## Values of density of states near the Fermi level and outward shift of the neighbours for point defects in crystals that contain vanadium

For 9 point defects in crystals that contain vanadium, the table gives the density of states near the Fermi level and outward shift of the neighbours, all calculated in Quantum ESPRESSO at the PBEsol level.

```
crystal   crystal structure                                                                  defect  DOS within 0.4 eV of the Fermi level (states/eV per atom)  mean outward shift of neighbours (Å)
TiVCN                P4/mmm                                       N-on-C antisite, cell of 32 atoms                                                        0.5                                 0.053
TiV3O8                 Cmmm                        Ti-on-V antisite (site 1 of 2), cell of 24 atoms                                                        0.4                                 0.031
V2H                I4_1/amd                                             V vacancy, cell of 23 atoms                                                        0.8                                −0.142
VIr                  P4/mmm  Ir vacancy, +0.75% biaxial strain in the (001) plane, cell of 31 atoms                                                        1.1                                −0.009
V2AlC              P6_3/mmc                                             V vacancy, cell of 31 atoms                                                        0.5                                −0.018
VW2N3                 P-6m2                               N vacancy (next to 6 W), cell of 23 atoms                                                        0.4                                −0.027
TaNb2VO8               Cmm2                               O vacancy (site 2 of 4), cell of 23 atoms                                                        0.5                                −0.150
ZrV               CsCl type                                            Zr vacancy, cell of 31 atoms                                                        1.2                                 0.043
VMo3N4                P-3m1                                      Mo-on-V antisite, cell of 32 atoms                                                        0.4                                 0.043
```

Among these, the N-on-C antisite in TiVCN has the largest outward shift of the neighbours (0.053 Å) and the O vacancy in TaNb2VO8 has the smallest outward shift of the neighbours (−0.150 Å). Knowing the density of states near the Fermi level of a crystal here doesn't tell you much about its outward shift of the neighbours.